For 9 crystals of two elements, the elastic constant C44, bulk modulus and elastic constant C13 were calculated at the PBE+D3(BJ) level using the unnamed plane-wave code. The results are collected in the following table.

```
crystal            C44 (GPa)  bulk modulus (GPa)  C13 (GPa)
GaTe (P6_3mc)             11                  27         10
InTe (R3m)                11                  24         13
HfS2 (CdI2 type)          12                  39          8
ZrS2 (CdI2 type)          12                  39          9
HfSe2 (CdI2 type)         14                  36          9
VS2 (CdI2 type)           26                  55         18
Sb2Se3 (R-3m)             30                  40         25
NbTe2 (CdI2 type)         32                  48         25
PtTe2 (CdI2 type)         45                  73         47
```

At one end of the bulk modulus range stands PtTe2 with 73 GPa. At the other end stands InTe with 24 GPa. In general, the higher the bulk modulus, the higher the elastic constant C44, although the trend is not strict. Compare HfS2 and HfSe2: the bulk modulus is 39 GPa for HfS2 and 36 GPa for HfSe2, so HfS2 has the higher bulk modulus. Its elastic constant C44, however, is lower: 12 GPa against 14 GPa.